Calculations with r2SCAN+rVV10 in VASP 6.6.1 give the lattice parameter a and band gap of the 16 crystals with the fluorite structure shown in the table.

| crystal | a (Å) | band gap (eV) |
|---|---|---|
| SnCl2 | 6.8675 | 2.9 |
| TiO2 | 4.7934 | 1.5 |
| CoSi2 | 5.3066 | 0.0 |
| CO2 | 4.4485 | 0.0 |
| PtW2 | 6.0410 | 0.0 |
| NiW2 | 5.7285 | 0.0 |
| ZrSe2 | 6.5652 | 0.0 |
| MgF2 | 4.8896 | 7.3 |
| CoCl2 | 6.0762 | 1.6 |
| SrF2 | 5.7732 | 7.5 |
| CdF2 | 5.3825 | 3.7 |
| CrSi2 | 5.6767 | 0.0 |
| SnO2 | 5.0482 | 0.9 |
| HgF2 | 5.5409 | 1.4 |
| TaSi2 | 6.0114 | 0.0 |
| CaF2 | 5.4301 | 7.9 |

SnCl2 has the largest lattice parameter a in the table, at 6.8675 Å, and CO2 the smallest, at 4.4485 Å. The lattice parameter a of these crystals shows no clear dependence on their band gap. The lattice parameter a increases steadily down the group: MgF2 4.8896 Å, CaF2 5.4301 Å, SrF2 5.7732 Å.